## Calculated longitudinal speed of sound and mean nearest-neighbour distance of crystals of two elements

Scope: 10 crystals of two elements. Quantities: longitudinal speed of sound and mean nearest-neighbour distance. Method: PET-OMAD-S, run in UPET 0.3.1.

```
crystal	structure	longitudinal speed of sound (km/s)	mean nearest-neighbour distance (Å)
Na5Mg	P-62m	3.65	3.523
YPt3	Cu3Au type	4.10	2.871
Nb3V	Fm-3m	4.54	2.775
BaSi2	P4_332	4.70	2.739
ZrSi	NiAs type	5.77	2.727
PtRh3	Cu3Au type	5.82	2.695
CuRu	R-3m	5.54	2.605
NbSi2	P6_422	7.47	2.571
MoAs	I4_1md	5.60	2.536
Si5Sn3	Pmm2	4.98	2.466
```

Of all entries, NbSi2 has the highest longitudinal speed of sound (7.47 km/s). The lowest belongs to Na5Mg (3.65 km/s). Crystals with a larger mean nearest-neighbour distance mostly have a lower longitudinal speed of sound. Compare PtRh3 and Si5Sn3. The mean nearest-neighbour distance is 2.695 Å for PtRh3 and 2.466 Å for Si5Sn3, and the longitudinal speed of sound is 5.82 km/s for PtRh3 and 4.98 km/s for Si5Sn3. The crystal with the larger mean nearest-neighbour distance thus has the higher longitudinal speed of sound, against the tendency. The mean nearest-neighbour distance of NbSi2, 2.571 Å, is close to that of MoAs, 2.536 Å. Their longitudinal speeds of sound differ clearly: 7.47 km/s against 5.60 km/s.